Results for molybdenum-doped crystals: distance to the site's neighbours and substitution energy

The following table holds the distance to the site's neighbours and substitution energy of 19 molybdenum-doped crystals. All values come from calculations with SevenNet-l3i5 in SevenNet.

| crystal | crystal structure | defect | mean distance to neighbours (Å) | substitution energy (eV) |
|---|---|---|---|---|
| Ti | hcp | Mo-doped, cell of 36 atoms | 2.856 | -0.2 |
| Nb3W | Fm-3m | Mo-doped, cell of 32 atoms | 2.841 | 0.0 |
| AuSn | NiAs type | Mo-doped, cell of 32 atoms | 2.828 | 2.8 |
| TiNbAl6 | Cmmm | Mo-doped, cell of 32 atoms | 2.816 | 0.2 |
| CdTe | zinc blende | Mo-doped, cell of 32 atoms | 2.763 | 3.4 |
| ZrNi5 | F-43m | Mo-doped, cell of 24 atoms | 2.750 | 2.4 |
| TaBe2 | cubic Laves | Mo-doped, cell of 24 atoms | 2.731 | -0.7 |
| VRh | P4/mmm | Mo-doped, cell of 32 atoms | 2.706 | 0.3 |
| TiRu | CsCl type | Mo-doped, cell of 32 atoms | 2.682 | 2.0 |
| TiSi2 | Fddd | Mo-doped, cell of 36 atoms | 2.676 | 0.0 |
| Ti3PtSi4 | Pm | Mo-doped, cell of 32 atoms | 2.638 | 0.6 |
| TiVSi4 | P2_1/m | Mo-doped, cell of 24 atoms | 2.634 | -0.1 |
| Nb2AsP | Cm | Mo-doped, cell of 24 atoms | 2.534 | 0.6 |
| HfB2 | P6/mmm | Mo-doped, cell of 24 atoms | 2.486 | 1.8 |
| ZrHfC2 | R-3m | Mo-doped, cell of 28 atoms | 2.283 | 2.0 |
| ZrTa4C5 | C2/m | Mo-doped, cell of 30 atoms | 2.253 | 1.3 |
| NbC | I4/mmm | Mo-doped, −0.8% biaxial strain in the (001) plane, cell of 32 atoms | 2.213 | 1.1 |
| TaVC2 | R-3m | Mo-doped, cell of 28 atoms | 2.209 | 1.4 |
| LuVS4 | I4_1/amd | Mo-doped, cell of 36 atoms | 2.194 | 0.7 |

The largest value of the distance to the site's neighbours belongs to Mo-doped Ti (2.856 Å) and the smallest to Mo-doped LuVS4 (2.194 Å). In this table the distance to the site's neighbours and the substitution energy show no clear relation. The distance to the site's neighbours barely separates Mo-doped Nb3W (2.841 Å) from Mo-doped AuSn (2.828 Å), while the substitution energy does: 0.0 eV against 2.8 eV. Averaging over the 4 crystals that contain carbon, we obtain a distance to the site's neighbours of 2.240 Å. The remaining crystals average 2.676 Å.

All defects carry no charge. Their energies assume that atoms are exchanged with the pure elements.